## Calculated band gaps of crystals of space group P1

For 15 crystals of space group P1, the band gaps listed here come from calculations with r2SCAN, carried out in GPAW. The mean atomic mass shown alongside follows from the formula alone and is not a calculated result. Calculations like these do not establish that every crystal listed can be made, and some exist only as theoretical proposals.

```
crystal,mean atomic mass (u),band gap (eV)
SiO2,20.03,6.577
AlInPO5,31.60,3.534
Cd4Si3GeN8,44.91,1.820
GeO2,34.88,4.371
CdSiGeSnO7,40.35,3.065
Hf3Si6Ge3N16,40.93,3.479
Zn4Si3GeN8,33.15,3.622
Mg3ZnCd4O8,44.75,1.190
Si2GeC,35.20,0.000
Si3Ge2SnPb2C4,67.56,0.000
Cu2HgGeS4,66.07,0.000
SnO2,50.24,2.931
Ta2SbAsO8,57.21,2.768
Cu4SiGeS6,45.60,0.771
Ta6NbSbN8O8,64.18,2.526
```

Replacing a single element with the next one down its group of the periodic table lowers the band gap at every step: SiO2 6.577 eV, GeO2 4.371 eV, SnO2 2.931 eV. The mean atomic mass and the band gap tend to pull in opposite directions: where the mean atomic mass is higher, the band gap is usually smaller. Not every crystal follows suit. Although SnO2 exceeds Si2GeC in mean atomic mass, with 50.24 u against 35.20 u, its band gap of 2.931 eV is larger than that of Si2GeC, which is 0.000 eV. Close as GeO2 and Si2GeC are in mean atomic mass (34.88 u and 35.20 u), they stand well apart in band gap: 4.371 eV for GeO2, 0.000 eV for Si2GeC.